### Table of band gaps for crystals that contain germanium

Listed here are 10 crystals that contain germanium with their band gaps. The values come from calculations with MS2, run in VASP. The geometries used here come from an earlier relaxation with LDA. Unlike the other columns, the mean atomic mass requires no calculation beyond the formula.

```
crystal,band gap (eV),mean atomic mass (u)
PtGe (Pnma),0.000,133.86
Mn2Al2GePb (P4mm),0.000,73.94
Si2Ge2SnC (Imm2),0.225,55.36
CoNiSiGe (Pmn2_1),0.000,54.59
CoNiSiGe (Pmc2_1),0.000,54.59
RbKGe2O3 (R-3m),1.493,45.40
ZrGeO4 (P-4m2),1.450,37.98
TiGeO4 (P2_1),4.558,30.75
SiGeO4 (P2_1),4.507,27.45
Si2GeN4 (Pm),4.139,26.40
```

In most cases, a crystal whose band gap is larger has a lower mean atomic mass. TiGeO4 runs against this tendency: its band gap of 4.558 eV is larger than that of Si2GeN4 (4.139 eV), yet its mean atomic mass, 30.75 u, is higher than the 26.40 u of Si2GeN4.